## Volume per atom, formation energy and band gap of crystals that contain tellurium

The table below lists 14 crystals that contain tellurium with their volume per atom, formation energy and band gap, all calculated with PBE in VASP 6.6.1.

```
crystal      structure  volume per atom (Å³)  formation energy (eV/atom)  band gap (eV)
CsTe2O6          Fd-3m                  16.4                       -1.20            0.0
LaSbTe          P4/nmm                  31.4                       -1.28            0.0
MnPtTe2          P-3m1                  22.1                       -0.15            0.0
MnGe4Te3Se2       I4mm                  25.1                       -0.11            0.0
SnBi2Te4         I-4m2                  36.1                       -0.14            0.0
In2Pt10TeC        Pmmm                  16.7                        0.01            0.0
MnCdTe2         P4/mmm                  26.8                       -0.14            0.0
PdTeSe            P3m1                  22.7                       -0.31            0.0
SrCdTeO           Cmcm                  25.2                       -1.29            0.3
Cd4Te3Se            Cm                  34.6                       -0.49            0.4
Cs4Te5Se            Cm                  47.2                       -0.76            0.5
SnPb2TeS2         I4mm                  30.8                       -0.41            0.7
Zn6Te5S             Cm                  27.9                       -0.49            0.7
Ca2ZrTeO6         C2/m                  13.9                       -2.51            1.9
```

For this set of crystals, the volume per atom and the band gap vary without any clear link between them. The largest volume per atom in the table belongs to Cs4Te5Se (47.2 Å³). The smallest volume per atom belongs to Ca2ZrTeO6 (13.9 Å³). If we separate out the 3 crystals that contain oxygen, their volume per atom averages 18.5 Å³. For the rest, the average is 29.2 Å³.

The band gaps given here come from PBE, which usually yields smaller values than measurement.